**Fluorine interstitials and their defect formation energy and maximum shift of a host atom**

The table lists the defect formation energy and maximum shift of a host atom of 10 fluorine interstitials. All values were calculated with SevenNet-l3i5 in SevenNet 0.13.0.

```
crystal	crystal structure	defect	defect formation energy (eV)	max. shift of a host atom (Å)
RuSi	P2_13	F interstitial, cell of 33 atoms	1.035	0.926
C	diamond	F interstitial, cell of 55 atoms	9.453	0.542
Ba2ZrHfO6	P4/mmm	F interstitial, cell of 31 atoms	-0.318	0.883
MgZnSi2O6	R3	F interstitial, cell of 41 atoms	1.718	1.126
Si3GeO8	Cmmm	F interstitial, cell of 25 atoms	3.833	0.621
Ga3Sb2As	Imm2	F interstitial, cell of 31 atoms	-2.215	0.124
RbZn4As3	P4/mmm	F interstitial, cell of 33 atoms	-2.417	0.772
Li4NF	I4_1/a	F interstitial, cell of 25 atoms	-3.673	0.690
Zn2SeS	P3m1	F interstitial, +3% biaxial strain in the (0001) plane, cell of 37 atoms	-1.655	0.229
BN	zinc blende	F interstitial, cell of 55 atoms	6.820	0.540
```

Compare the defect formation energy with the maximum shift of a host atom. No clear pattern connects the two in this table. The defect energies use the pure elements as the source and sink of atoms. The defects themselves are neutral.